The table lists the defect formation energy, outward shift of the neighbours and maximum shift of a host atom of 11 point defects in crystals that contain tungsten. All values were calculated with PBE+D3(BJ) in VASP.

| crystal | crystal structure | defect | defect formation energy (eV) | mean outward shift of neighbours (Å) | max. shift of a host atom (Å) |
|---|---|---|---|---|---|
| W4Se7S | P3m1 | S-on-W antisite (site 2 of 4), cell of 36 atoms | 4.678 | 0.067 | 0.15 |
| W4TeSe7 | P3m1 | Se vacancy (site 2 of 7), cell of 35 atoms | 3.109 | -0.120 | 0.14 |
| NbWTeS3 | P3m1 | S vacancy (site 3 of 3), cell of 23 atoms | 3.799 | -0.036 | 0.04 |
| TaW3Se8 | P-6m2 | W vacancy (site 1 of 2), cell of 35 atoms | 4.958 | -0.011 | 0.05 |
| WMoSe3S | P3m1 | Mo-on-W antisite, cell of 24 atoms | -0.387 | -0.004 | 0.01 |
| WMo3Se4S4 | P3m1 | Mo vacancy (next to 6 Se), cell of 35 atoms | 5.244 | -0.104 | 0.12 |
| TaWSeS3 | P3m1 | W-on-Ta antisite, cell of 24 atoms | 0.654 | -0.031 | 0.03 |
| WMo3Se8 | P-6m2 | W-on-Mo antisite (site 1 of 2), cell of 36 atoms | 0.357 | 0.003 | 0.01 |
| Ta2W2Se3S5 | Cm | S-on-Se antisite (site 1 of 3), cell of 24 atoms | -0.618 | -0.061 | 0.07 |
| WMoTeS3 | P3m1 | S-on-Mo antisite (site 1 of 2), cell of 36 atoms | 5.647 | 0.076 | 0.22 |
| W2SeS3 | P3m1 | Se-on-W antisite (next to 3 S and 3 Se), cell of 24 atoms | 5.731 | 0.071 | 0.15 |

The table shows a tendency. A higher defect formation energy usually comes with a larger maximum shift of a host atom. The W vacancy in TaW3Se8 and the Se vacancy in W4TeSe7 go against this tendency. The W vacancy in TaW3Se8 has the higher defect formation energy, 4.958 eV against 3.109 eV. Yet its maximum shift of a host atom is smaller, 0.05 Å against 0.14 Å.

Each defect is neutral. Its energy counts exchanged atoms against the pure elements.